## Computed maximum atomic spin moment, volume per atom and band gap on the k-point mesh for crystals of four elements

For 11 crystals of four elements, the table reports the maximum atomic spin moment, volume per atom and band gap on the k-point mesh as calculated with PBE+U in VASP. A gap below 0.1 eV counts as zero. The mean atomic mass listed here derives from the formula and needs no calculation.

| crystal | structure | max. spin moment of an atom (μB) | mean atomic mass (u) | volume per atom (Å³) | gap on the k-point mesh (eV) |
|---|---|---|---|---|---|
| K2MnCoF7 | Imma | 4.57 | 29.55 | 15.37 | 0.28 |
| LiMn2O2F3 | Cmcm | 3.85 | 25.73 | 12.29 | 1.58 |
| FeNiGe2O6 | C2/c | 3.75 | 35.58 | 11.52 | 1.60 |
| Rb2EuBe2F8 | R-3m | 6.74 | 37.92 | 15.12 | 3.13 |
| Ca3TiMn2O9 | P-3m1 | 2.94 | 28.13 | 11.48 | 1.43 |
| RbTl2CoO3 | Pmmn | 2.84 | 85.88 | 24.61 | 1.39 |
| LiTiVO4 | C2/m | 1.85 | 24.25 | 10.86 | 1.22 |
| Gd3Ga8IrRu2 | Immm | 6.94 | 101.71 | 18.68 | 0.00 |
| RbK2Mn2O4 | Cmcm | 3.70 | 37.50 | 19.16 | 0.13 |
| Cs2Fe2As2O9 | P-1 | 4.19 | 44.76 | 19.72 | 3.10 |
| MnNi3Ge2O8 | Pmc2_1 | 4.62 | 36.02 | 11.43 | 1.81 |

- The table shows a tendency for the volume per atom to be larger when the mean atomic mass is higher.
- MnNi3Ge2O8 runs against this trend. Its mean atomic mass is higher than that of LiMn2O2F3 (36.02 u against 25.73 u), yet its volume per atom is smaller (11.43 Å³ against 12.29 Å³).
- The 3 crystals that contain rubidium have a mean volume per atom of 19.63 Å³, the others a mean of 13.92 Å³.